## Calculated volume per atom, density of states near the Fermi level and density of crystals that contain silicon

The table lists volume per atom, density of states near the Fermi level and density for 10 crystals that contain silicon, calculated with WC in SIESTA. The mean atomic mass is given by the formula rather than calculated.

\begin{tabular}{lrrrrr}
\hline
crystal & structure & volume per atom (Å³) & DOS within 0.2 eV of the Fermi level (states/eV per atom) & density (g/cm³) & mean atomic mass (u) \\
\hline
Co3PdSi4 & R3 & 11.464 & 0.424 & 7.16 & 49 \\
HfNiSi2 & P4/mmm & 13.932 & 0.459 & 8.74 & 73 \\
Si9C & R3m & 18.343 & 0.073 & 2.40 & 26 \\
La2NiSiTe6 & P4/mmm & 28.211 & 0.560 & 6.65 & 113 \\
ZrWSiN & R3m & 14.127 & 0.636 & 9.32 & 79 \\
SiC & Pm & 10.475 & 0.207 & 3.18 & 20 \\
ZrNi2Si2 & I4/mmm & 13.549 & 0.596 & 6.49 & 53 \\
ZrTaSi2 & P2\_1/m & 16.165 & 0.461 & 8.43 & 82 \\
ZrCuSiP & P4/nmm & 14.983 & 0.168 & 5.92 & 53 \\
TiPdSi2 & P2\_1/m & 14.830 & 0.339 & 5.89 & 53 \\
\hline
\end{tabular}

ZrWSiN has the highest density of states near the Fermi level in the table (0.636 states/eV per atom), and Si9C has the lowest density of states near the Fermi level (0.073 states/eV per atom). A higher density of states near the Fermi level generally goes with a higher density here, though not in every case. The tendency fails for ZrNi2Si2 compared with HfNiSi2. Its density of states near the Fermi level is higher (0.596 states/eV per atom against 0.459 states/eV per atom), but its density is lower (6.49 g/cm³ against 8.74 g/cm³). If the table is split, the 3 crystals that contain nickel come to a mean density of states near the Fermi level of 0.538 states/eV per atom, the rest to 0.330 states/eV per atom.